For 9 point defects in crystals that contain sulfur I calculated the change in volume per atom and distance to the site's neighbours with SevenNet-l3i5+D3(BJ), using SevenNet, and collected the results in the table below.

```
crystal  crystal structure                                              defect  change in volume (%)  mean distance to neighbours (Å)
Sn3SeS5               P3m1                                               5% Cl                 1.391                             2.77
W4SeS7                  Pm                                             14.3% P                 0.673                             2.43
PtS2             CdI2 type                                             16.7% V                −0.339                             2.37
In2SeS               P-6m2  6.25% Si, +0.8% biaxial strain in the (0001) plane                −0.592                             2.43
WSeS                  P3m1                                              25% As                −0.661                             2.54
WMo3S8                Imm2                          Cr-doped, cell of 24 atoms                −0.966                             2.33
SnSeS                 P3m1                                            11.1% As                −1.369                             2.71
SnS2             CdI2 type                          Rh-doped, cell of 27 atoms                −3.741                             2.44
CdS               wurtzite                                              25% Ti                −4.605                             2.41
```

Of all the entries, Cr-doped WMo3S8 has the smallest distance to the site's neighbours (2.33 Å), while Sn3SeS5 with 5% Cl has the largest (2.77 Å). If you compare the change in volume per atom column with the distance to the site's neighbours column, there is no clear pattern between them in this set.